# Table of minimum optical phonon frequency and Young's modulus for crystals that contain platinum

The values below are calculated, not measured. They give the minimum optical phonon frequency and Young's modulus of 17 crystals that contain platinum, from PET-OMat-S runs in UPET.

| crystal | min. optical phonon at Γ (cm⁻¹) | Young's modulus (GPa) |
|---|---|---|
| Ni3Pt3Si2 (Pmmm) | 36 | 222.44 |
| Pt3IrGe4 (Pm) | 47 | 144.24 |
| Y2Pt2SiTe (R3m) | 49 | 84.96 |
| Fe2CoPt5 (I4/mmm) | 51 | 247.68 |
| TiPt6Si2 (P-6) | 51 | 120.74 |
| Pd2Pt4Si2Ge (Immm) | 62 | 136.96 |
| Al6Pt3Rh (P3m1) | 67 | 176.48 |
| MnFe3Pt4 (I4/mmm) | 67 | 191.24 |
| Fe9CoPdPt (Pm) | 71 | 152.73 |
| Mn3Fe2Pt3 (P-4m2) | 74 | 169.73 |
| Fe2Ni2Pd3Pt (Amm2) | 79 | 189.27 |
| Ni9PtRu2 (P4/mmm) | 90 | 229.54 |
| Ni2PtIrSi2Ge2 (Pm) | 94 | 178.15 |
| Fe4Ni2PdPt (Pmm2) | 99 | 188.57 |
| Cu4AgPt (Cm) | 102 | 102.10 |
| Cr3Pt2Re3 (Amm2) | 103 | 292.56 |
| MnPtAs (half-Heusler) | 156 | 76.75 |

The Young's modulus does not follow the minimum optical phonon frequency in any clear way here. MnPtAs has the highest minimum optical phonon frequency in the table, 156 cm⁻¹. Ni3Pt3Si2 has the lowest, 36 cm⁻¹. A calculated result does not mean the crystal can be made. Some of the crystals here are known only on paper.